The band gap, density and volume per atom of the 12 crystals of three elements in the following table are calculated values, obtained with M06-SX as implemented in VASP. The mean atomic mass is fixed by the formula of each crystal and is therefore not a calculated quantity.

```
crystal  structure  band gap (eV)  density (g/cm³)  volume per atom (Å³)  mean atomic mass (u)
ScAlN2      P4/nmm           1.60             4.16                 9.976                  25.0
CaTiF6       Fm-3m           7.90             2.36                17.726                  25.2
ScGaN2      P4/nmm           1.75             5.63                10.529                  35.7
CaHfF6       Fm-3m          10.32             3.55                19.421                  41.6
ScInN2      P4/nmm           1.86             6.50                11.999                  46.9
Zr3HfO8      I-42m           6.53             7.13                11.261                  48.3
ZrHfO4      I4_1/a           6.66             8.27                11.174                  55.6
ZrHf3O8      I-42m           6.80             9.43                11.078                  62.9
Zn3Se2S       P3m1           2.68             4.94                21.617                  64.4
InAgS2       I-42d           1.72             4.84                24.612                  71.7
Ga2GeSe      I-42d           1.42             5.12                23.598                  72.8
Cd3Se2S       P3m1           1.63             5.31                27.492                  87.9
```

Of all the crystals in the table, Cd3Se2S shows the largest volume per atom (27.492 Å³) and ScAlN2 the smallest (9.976 Å³). The volume per atom and the mean atomic mass tend to rise together: where the volume per atom is larger, the mean atomic mass is mostly higher too. This is not without exceptions. CaTiF6, whose volume per atom of 17.726 Å³ is larger than that of ZrHf3O8 (11.078 Å³), has a mean atomic mass of 25.2 u, which is lower than the 62.9 u of ZrHf3O8. CaHfF6 and ZrHfO4 likewise depart from the tendency, since CaHfF6 has the larger volume per atom (19.421 Å³ versus 11.174 Å³) while its mean atomic mass of 41.6 u is lower than the 55.6 u found for ZrHfO4.